# Computed density, mean nearest-neighbour distance and formation energy of crystals that contain phosphorus

This table holds calculated density, mean nearest-neighbour distance and formation energy for 9 crystals that contain phosphorus. The calculations used MACE-MPA-0 and were run in MACE. I did not calculate the mean atomic mass. It comes directly from the chemical formula.

| crystal | density (g/cm³) | mean atomic mass (u) | mean nearest-neighbour distance (Å) | formation energy (eV/atom) |
|---|---|---|---|---|
| Ga4Sb3P (Cm) | 5.1 | 84.4 | 2.527 | -0.1939 |
| AlGa2AsP4 (P-4m2) | 3.5 | 45.7 | 2.404 | -0.2224 |
| AlGa7Sb2P6 (Pm) | 4.3 | 59.0 | 2.419 | -0.3294 |
| Ga2AsP (Ima2) | 4.6 | 61.3 | 2.409 | -0.3867 |
| AlGa2AsP2 (I-4m2) | 3.9 | 50.5 | 2.402 | -0.4677 |
| Al5As2P3 (Imm2) | 2.9 | 37.8 | 2.397 | -0.5723 |
| Al4GaP5 (Cm) | 2.7 | 33.3 | 2.377 | -0.5909 |
| TaAsP4O10 (Pc) | 3.7 | 33.7 | 1.653 | -1.8367 |
| AlP3O9 (Cc) | 2.8 | 20.3 | 1.547 | -2.5222 |

The largest mean nearest-neighbour distance in the table belongs to Ga4Sb3P (2.527 Å), the smallest to AlP3O9 (1.547 Å). Where the mean nearest-neighbour distance is larger, the formation energy is mostly higher too. The tendency does not hold for AlGa7Sb2P6 and AlGa2AsP4. With 2.419 Å against 2.404 Å, AlGa7Sb2P6 has the larger mean nearest-neighbour distance, but its formation energy, -0.3294 eV/atom, is lower than that of AlGa2AsP4, -0.2224 eV/atom.